For 9 films with (110) faces that contain aluminium we calculated the maximum atomic spin moment and mean nearest-neighbour distance with PBEsol in GPAW 26.7.0, and the results are in the table below.

```
crystal        crystal structure                     film  max. spin moment of an atom (μB)  mean nearest-neighbour distance (Å)
MnAlAu2(110)             Heusler                    8.9 Å                              3.88                               2.7103
MnAl2Pt3(110)                  –  13 Å, Mn at the surface                              3.84                               2.5834
MnAl(110)                 P4/mmm                    3.9 Å                              2.50                               2.5702
Mn2ZnAl(110)              P4/mmm                    3.8 Å                              3.18                               2.5632
Al2CoAg(110)              P4/mmm                    4.0 Å                              0.51                               2.5127
MnAl2Fe(110)              P4/mmm                    8.1 Å                              2.74                               2.4925
AlFe(110)              CsCl type                    8.0 Å                              1.96                               2.4847
MnAlFe2(110)             Heusler                    7.9 Å                              1.98                               2.3941
Al3Fe2(110)                    –   7 Å, Fe at the surface                              1.24                               2.3384
```

MnAlAu2(110) comes out with the largest maximum atomic spin moment, at 3.88 μB, while Al2CoAg(110) has the smallest maximum atomic spin moment, at 0.51 μB. There is a rough trend that the maximum atomic spin moment is larger where the mean nearest-neighbour distance is larger. Al2CoAg(110) and MnAlFe2(110) do not follow this. The mean nearest-neighbour distance of Al2CoAg(110) is larger (2.5127 Å versus 2.3941 Å), but its maximum atomic spin moment of 0.51 μB is smaller than the 1.98 μB of MnAlFe2(110). The mean maximum atomic spin moment is 3.02 μB for the 6 crystals that contain manganese and 1.24 μB for all other crystals in the table.